**Calculated change in volume per atom and substitution energy for point defects in crystals that contain tellurium**

We calculated the change in volume per atom and substitution energy of 20 point defects in crystals that contain tellurium with MACE-MPA-0, using MACE. The results are shown in the table below.

| crystal | crystal structure | defect | change in volume (%) | substitution energy (eV) |
|---|---|---|---|---|
| Li3TlTe3 | Pm-3m | Mg-doped, cell of 56 atoms | -1.347 | -1.2 |
| AlAgTe2 | P3m1 | Zn-doped, cell of 36 atoms | -0.229 | -0.7 |
| GeSb2Te4 | R-3m | I-doped, cell of 28 atoms | 1.883 | -0.5 |
| ZnCu2GeTe4 | I-42m | Cd-doped, cell of 32 atoms | 2.654 | -0.3 |
| GaIn2Te3 | P-3m1 | I-doped, cell of 24 atoms | 2.517 | -0.1 |
| In4CuAg3Te8 | P-4 | Cd-doped, cell of 32 atoms | -0.110 | 0.0 |
| Zn2Cd2Te3Se | R3m | S-doped, cell of 32 atoms | -0.833 | 0.0 |
| MgZn6Te7 | R3m | Al-doped, cell of 42 atoms | -0.190 | 0.5 |
| Mo3Te4 | R-3 | Cr-doped, cell of 28 atoms | -0.278 | 0.5 |
| Ge2SnTe2Se | P3m1 | As-doped, cell of 24 atoms | -2.310 | 0.6 |
| MgCdTe2 | R3m | Zn-doped, −2% biaxial strain in the (0001) plane, cell of 28 atoms | -0.540 | 0.8 |
| Cd3Hg3Te4S2 | Pm | P-doped, cell of 24 atoms | -3.051 | 0.9 |
| CdTe | zinc blende | Sb-doped, cell of 32 atoms | -0.008 | 1.0 |
| CdHg3Te2Se2 | Cmm2 | Bi-doped, cell of 32 atoms | 0.235 | 1.1 |
| Ga2TeSe2 | I4_1md | P-doped, cell of 30 atoms | 0.044 | 1.2 |
| ZnTe | zinc blende | Sb-doped, cell of 32 atoms | 0.510 | 1.3 |
| MgTe | Imm2 | Bi-doped, +0.5% biaxial strain in the (110) plane, cell of 32 atoms | 0.977 | 1.9 |
| Zn5TeSe2S2 | Imm2 | Sb-doped, cell of 30 atoms | 1.744 | 2.2 |
| Sn2TeS3 | Ima2 | N-doped, cell of 24 atoms | -4.148 | 2.3 |
| Pb2TeS | R-3m | C-doped, −1.5% biaxial strain in the (0001) plane, cell of 28 atoms | -1.867 | 5.4 |

In this table, the change in volume per atom and the substitution energy do not seem to be related in any clear way. It helps to compare groups. Among the 4 crystals that contain sulfur, the change in volume per atom averages -1.831 %, whereas the remaining crystals average 0.186 %. For these defects, which are all neutral, the energies are based on exchanging atoms with the pure elements.